Using HSE06 in the unnamed plane-wave code, we obtain the change in volume per atom, distance to the site's neighbours and maximum gap near the Fermi level of 10 rhenium-doped crystals. The table below lists the results.

```
crystal     crystal structure                      defect  change in volume (%)  mean distance to neighbours (Å)  max. gap near the Fermi level (eV)
SiO2                   P3_221  Re-doped, cell of 27 atoms                   4.7                           1.8700                                 2.7
Si3N4                    P31c  Re-doped, cell of 28 atoms                   3.1                           1.9480                                 1.8
SiC                    P6_3mc  Re-doped, cell of 32 atoms                   2.2                           1.9901                                 1.0
ZrO2                 P4_2/nmc  Re-doped, cell of 48 atoms                  -1.2                           1.9903                                 2.0
HfO2                 P4_2/nmc  Re-doped, cell of 48 atoms                  -1.1                           1.9957                                 1.9
TaNO                     C2/m  Re-doped, cell of 36 atoms                  -0.2                           2.0194                                 1.9
Cu2ZnSnSe4              I-42m  Re-doped, cell of 40 atoms                  -1.1                           2.3863                                 0.7
InCuSe2                 I-42d  Re-doped, cell of 32 atoms                  -1.7                           2.4140                                 0.6
SnS2                    Fd-3m  Re-doped, cell of 24 atoms                  -1.1                           2.4264                                 1.2
GeTe                      R3m  Re-doped, cell of 54 atoms                  -1.7                           2.7746                                 0.5
```

Crystals with a larger distance to the site's neighbours tend to have a smaller change in volume per atom, though the relation is not strict. Compared with Re-doped ZrO2, Re-doped TaNO has a larger distance to the site's neighbours, 2.0194 Å against 1.9903 Å, but a change in volume per atom that is larger, -0.2 % against -1.2 %.